The table lists minimum direct gap, lattice parameter c and mean nearest-neighbour distance for 13 crystals of the CdI2 type. All values were calculated with r2SCAN+D3(BJ) in GPAW.

```
crystal  minimum direct gap (eV)  c (Å)  mean nearest-neighbour distance (Å)
PtO2                         2.3  4.080                                2.026
BeCl2                        6.9  5.647                                2.253
GeS2                         1.5  5.853                                2.400
SiSe2                        1.5  6.125                                2.461
HfS2                         2.2  5.850                                2.541
ZrS2                         1.8  5.820                                2.561
SnS2                         2.3  5.942                                2.568
HfSe2                        1.8  6.175                                2.666
ZrSe2                        1.3  6.149                                2.687
MgI2                         4.6  6.901                                2.923
BaCl2                        5.5  5.314                                3.084
PbI2                         2.6  7.087                                3.241
BaI2                         4.5  6.867                                3.466
```

As a tendency, a larger lattice parameter c goes with a larger mean nearest-neighbour distance. The tendency does not hold for SiSe2 and BaCl2. SiSe2 has a larger lattice parameter c (6.125 Å vs. 5.314 Å). Its mean nearest-neighbour distance is nonetheless smaller (2.461 Å vs. 3.084 Å). The mean nearest-neighbour distance ranges from 2.026 Å for PtO2 to 3.466 Å for BaI2.